Mean nearest-neighbour distance and density of crystals of space group I4/mmm

For 10 crystals of space group I4/mmm, the mean nearest-neighbour distance and density were calculated with MEAM, using LAMMPS. The results are gathered in the table below.

```
crystal  mean nearest-neighbour distance (Å)  density (g/cm³)
Si                                      2.31             2.24
Fe3Co2                                  2.47             8.13
Fe4Co                                   2.47             8.03
FeNi2                                   2.47             8.46
MnNi4                                   2.49             8.57
Co5Ni4                                  2.49             8.89
Pd                                      2.69            12.05
TiPt8                                   2.77            19.58
TiAl3                                   2.85             3.26
Zr2Ag                                   2.98             7.57
```

For these crystals the mean nearest-neighbour distance does not follow the density in any clear way. Of all the crystals listed, Zr2Ag has the largest mean nearest-neighbour distance, at 2.98 Å. The smallest mean nearest-neighbour distance belongs to Si, at 2.31 Å.